Listed below are the mean nearest-neighbour distance, density and band gap of 7 crystals that contain rubidium, as obtained from calculations at the r2SCAN+SOC level with the unnamed code.

| crystal | structure | mean nearest-neighbour distance (Å) | density (g/cm³) | band gap (eV) |
|---|---|---|---|---|
| CsRbBr2 | P4/mmm | 3.6362 | 4.155 | 4.9 |
| RbBr | CsCl type | 3.5751 | 3.903 | 4.8 |
| RbBiTe2 | P6_3/mmc | 3.3091 | 5.787 | 0.7 |
| RbTlTe2 | P6_3/mmc | 3.2529 | 5.965 | 0.0 |
| Rb2LiAu3 | P-3m1 | 3.0676 | 6.630 | 0.3 |
| RbLi2Au3 | P-3m1 | 2.7742 | 8.411 | 0.0 |
| RbBiO2 | R-3m | 2.5589 | 7.277 | 0.8 |

The highest density in the table belongs to RbLi2Au3, with 8.411 g/cm³. At the other end of the range lies RbBr, with 3.903 g/cm³. On the whole, a larger mean nearest-neighbour distance is accompanied by a lower density. An exception is CsRbBr2. Its mean nearest-neighbour distance (3.6362 Å) is larger than that of RbBr (3.5751 Å), yet its density, 4.155 g/cm³, is higher than the 3.903 g/cm³ of RbBr.